Comparison of maximum atomic spin moments across crystals that contain manganese

Calculations with WC in FLEUR were carried out for 16 crystals that contain manganese, and the resulting maximum atomic spin moments are tabulated below. The calculations were performed on structures previously relaxed with PBEsol. Unlike the other columns, the mean atomic mass is obtained from the formula alone and was not calculated.

| crystal | structure | max. spin moment of an atom (μB) | mean atomic mass (u) |
|---|---|---|---|
| Mn6AlGa | P4/mmm | 0.985 | 53 |
| MnB | Cmcm | 1.635 | 33 |
| Li4Mn3NiO8 | R-3m | 2.030 | 24 |
| MnCoAg2O4 | P-3m1 | 2.056 | 49 |
| MnFe3 | Fm-3m | 2.118 | 56 |
| MnFe5Ni6 | P4/mmm | 2.489 | 57 |
| MnFeCo3Ni3 | R-3m | 2.698 | 58 |
| Mn3Co2Ni7 | P2/m | 2.752 | 58 |
| Mn2Te3 | R-3c | 2.760 | 99 |
| MnCo5NiPt | Immm | 2.814 | 75 |
| MnFeCo3Pt3 | R-3m | 2.950 | 109 |
| Mn2Ni9Pt | P4/mmm | 3.066 | 69 |
| MnFeCo3Pd3 | R-3m | 3.231 | 76 |
| MnFe3Ni5Pt3 | Pmmm | 3.310 | 92 |
| MnTe | Cmcm | 3.733 | 91 |
| MnSe | R-3m | 4.107 | 67 |

The maximum atomic spin moment ranges from 0.985 μB for Mn6AlGa to 4.107 μB for MnSe. On the whole, a higher mean atomic mass is accompanied by a larger maximum atomic spin moment, though some exceptions occur. An exception to this is found in Mn2Te3 and MnSe. The mean atomic mass of Mn2Te3 is higher (99 u against 67 u), yet its maximum atomic spin moment is smaller, at 2.760 μB compared with 4.107 μB. The series MnFeCo3Ni3 2.698 μB, MnFeCo3Pd3 3.231 μB, MnFeCo3Pt3 2.950 μB may be considered. A single element is replaced by the next one down its group each time, yet no steady trend in maximum atomic spin moment is found.

Calculations of this kind do not show whether all of these crystals can be made, and some of them exist only on paper.